## Band gap on the k-point mesh and net spin moment per atom of crystals that contain oxygen

The band gap on the k-point mesh and net spin moment per atom shown for these 16 crystals that contain oxygen come from r2SCAN calculations run in VASP 6.6.1. Before these calculations, the structures had been relaxed with PBE+U. A gap below 0.1 eV counts as zero. The mean atomic mass is not a calculated result but follows from the formula.

| crystal | gap on the k-point mesh (eV) | net moment per atom (μB) | mean atomic mass (u) |
|---|---|---|---|
| NaSr3VO6 (R-3c) | 2.06 | 0.00 | 39.34 |
| Zn2Ni2OF6 (Fd-3m) | 2.21 | 0.00 | 34.38 |
| Li2V4O11 (C2/m) | 1.40 | 0.00 | 23.16 |
| Ca2LaVO6 (P2_1/c) | 1.79 | 0.00 | 36.60 |
| ScFe2BiO6 (R3) | 1.78 | 0.00 | 46.16 |
| NaTiCoO4 (Pnma) | 1.41 | 0.00 | 27.68 |
| Ca3Co2Si4O14 (Cm) | 1.03 | 0.00 | 24.98 |
| BaYCo4O7 (Cmc2_1) | 0.00 | 0.07 | 44.15 |
| Li2Ti2VO7 (P2_1/m) | 0.91 | 0.08 | 22.71 |
| Ca6Cr3RhO12 (R-3) | 1.88 | 0.14 | 31.43 |
| Mn5Be3Co4O16 (C2) | 0.64 | 0.18 | 28.34 |
| MgNi2O4 (I4_1/amd) | 0.00 | 0.29 | 29.38 |
| YCr4Bi3O14 (R-3m) | 0.00 | 0.36 | 52.17 |
| MgZnCr2O6 (R3) | 0.00 | 0.40 | 28.97 |
| Ba3MnRuO7 (I4mm) | 0.00 | 0.53 | 56.67 |
| KCr11O17 (R3m) | 0.00 | 1.14 | 30.45 |

Crystals that contain chromium, 4 in number, average 0.51 μB in net spin moment per atom. The remaining ones average 0.10 μB. In most cases, a crystal with a larger net spin moment per atom has a smaller band gap on the k-point mesh. One exception is Ca6Cr3RhO12. It has a larger net spin moment per atom than Ca3Co2Si4O14, 0.14 μB against 0.00 μB, but a larger band gap on the k-point mesh, 1.88 eV against 1.03 eV.